Calculated minimum direct gap and ionisation energy of films that contain zinc

The minimum direct gap and ionisation energy of 11 films that contain zinc were calculated with HSE06 in VASP and are listed below. Structures: relaxed with PBE before these calculations.

```
crystal           crystal structure                     film  minimum direct gap (eV)  ionisation energy (eV)
MgZnF4(100)                 P-42_1m                    9.5 Å                    6.835                    10.6
ZnS(11-20)                      R3m                    3.8 Å                    4.167                     7.0
Mg5Zn2O7(110)                     –  10 Å, Zn at the surface                    2.671                     6.7
ZnCdHgSe3(11-20)               P3m1                    4.3 Å                    2.549                     6.2
ZnHg2SeS2(11-20)               P3m1                    8.3 Å                    1.805                     6.2
ZnSnN2(11-20)                   R3m                    6.8 Å                    0.877                     5.9
ZnGeP2(110)                   I-42d                    9.7 Å                    1.842                     5.8
MgZnO2(11-20)                  R-3m                    7.6 Å                    2.299                     5.7
SrZn2As2(11-20)               P-3m1                    8.5 Å                    1.474                     4.3
Ba3Zn2As4(010)                 C2/m                    9.0 Å                    0.753                     3.2
K4ZnP2(11-20)                  R-3m                    8.5 Å                    0.794                     3.0
```

Minimum direct gap: maximum 6.835 eV (MgZnF4(100)), minimum 0.753 eV (Ba3Zn2As4(010)). The ionisation energy tends to be higher where the minimum direct gap is larger.

MgZnO2(11-20) and ZnHg2SeS2(11-20) go against this. MgZnO2(11-20) has the larger minimum direct gap (2.299 eV against 1.805 eV), yet its ionisation energy is lower: 5.7 eV against 6.2 eV. Average minimum direct gap of the 3 crystals that contain magnesium: 3.935 eV. Of the others: 1.783 eV.